Band gaps of crystals that contain gallium

Using Elk 10.4.9 with PBE, we obtained the band gaps of 6 crystals that contain gallium, listed below. All structures had been relaxed with PBEsol before these calculations. The mean atomic mass is set by the formula, not by the calculations.

| crystal | structure | mean atomic mass (u) | band gap (eV) |
|---|---|---|---|
| Al2GaBAs4 | P-42m | 54.3 | 0.539 |
| AlGaPN | P3m1 | 35.4 | 0.000 |
| GaAlN2 | P-4m2 | 31.2 | 2.852 |
| Li2GaPd | F-43m | 47.5 | 0.000 |
| GaInCu2Se4 | I-42m | 78.4 | 0.000 |
| LiGaS2 | P-3m1 | 35.2 | 1.478 |

Crystals with a larger band gap tend to have a lower mean atomic mass. An exception appears for Al2GaBAs4 and AlGaPN, where Al2GaBAs4 has the larger band gap (0.539 eV against 0.000 eV) but a higher mean atomic mass (54.3 u against 35.4 u).